Listed here are 18 boron-doped crystals with their change in volume per atom, maximum atomic spin moment and distance to the site's neighbours. All values were calculated with PBEsol in VASP.

```
crystal       crystal structure                                                             defect  change in volume (%)  max. spin moment of an atom (μB)  mean distance to neighbours (Å)
TiSiC2                      R3m                                          B-doped, cell of 28 atoms                  1.05                             0.215                            2.074
Ti2CrCN2                  P-3m1                                          B-doped, cell of 24 atoms                  1.04                             2.317                            2.156
VSi3C4                     P3m1                                          B-doped, cell of 32 atoms                  1.00                             0.515                            1.932
Si2Ge3SnN8                 Imm2                                          B-doped, cell of 28 atoms                  0.75                             0.272                            2.040
Na2PdC2                   P-3m1  B-doped, −2% biaxial strain in the (0001) plane, cell of 30 atoms                  0.47                             0.243                            1.399
FeSe3C                     R-3c                                          B-doped, cell of 30 atoms                 −0.02                             1.382                            1.929
Si3Ge3N8                   Imm2                                          B-doped, cell of 28 atoms                 −1.34                             0.176                            1.995
LuNbSi2O8                 I-4m2                                          B-doped, cell of 36 atoms                 −1.57                             0.162                            1.506
ZrHfSi2O8                 I-4m2                                          B-doped, cell of 36 atoms                 −1.58                             0.175                            1.493
MgZnSiO4                     Cm                                          B-doped, cell of 28 atoms                 −1.59                             0.265                            1.625
Mg2GeO4                  spinel                                          B-doped, cell of 56 atoms                 −1.83                             0.171                            1.537
Mg4Si2GeSnN8                 P1                                          B-doped, cell of 32 atoms                 −1.88                             0.249                            1.606
Si5GeN8                     I-4                                          B-doped, cell of 28 atoms                 −2.57                             0.084                            1.600
Si3N4                     I-43d                                          B-doped, cell of 28 atoms                 −2.58                             0.073                            1.602
AlAgSiO4                    I-4                                          B-doped, cell of 35 atoms                 −3.69                             0.134                            1.480
Ge3N4                     I-43d                                          B-doped, cell of 28 atoms                 −3.72                             0.074                            1.597
Ge2SiN4                   I-42d                                          B-doped, cell of 28 atoms                 −3.80                             0.082                            1.604
SiO2                         P1                                          B-doped, cell of 24 atoms                 −7.71                             0.190                            1.463
```

The maximum atomic spin moment ranges from 0.073 μB for B-doped Si3N4 to 2.317 μB for B-doped Ti2CrCN2. On the whole, the maximum atomic spin moment follows the change in volume per atom, with a larger change in volume per atom usually accompanied by a larger maximum atomic spin moment. For B-doped TiSiC2 and B-doped FeSe3C, the tendency is reversed. Although B-doped TiSiC2 has the larger change in volume per atom (1.05 % against −0.02 %), its maximum atomic spin moment of 0.215 μB is smaller than that of B-doped FeSe3C, 1.382 μB. A further exception is found for B-doped Si5GeN8 and B-doped SiO2: B-doped Si5GeN8 has the larger change in volume per atom (−2.57 % against −7.71 %), yet its maximum atomic spin moment is smaller, at 0.084 μB compared with 0.190 μB for B-doped SiO2. A close match in change in volume per atom does not mean a close match in maximum atomic spin moment: B-doped TiSiC2 and B-doped Ti2CrCN2 have 1.05 % and 1.04 %, but 0.215 μB and 2.317 μB. Averaged over the 5 crystals that contain carbon, the maximum atomic spin moment is 0.934 μB, compared with 0.162 μB for the rest.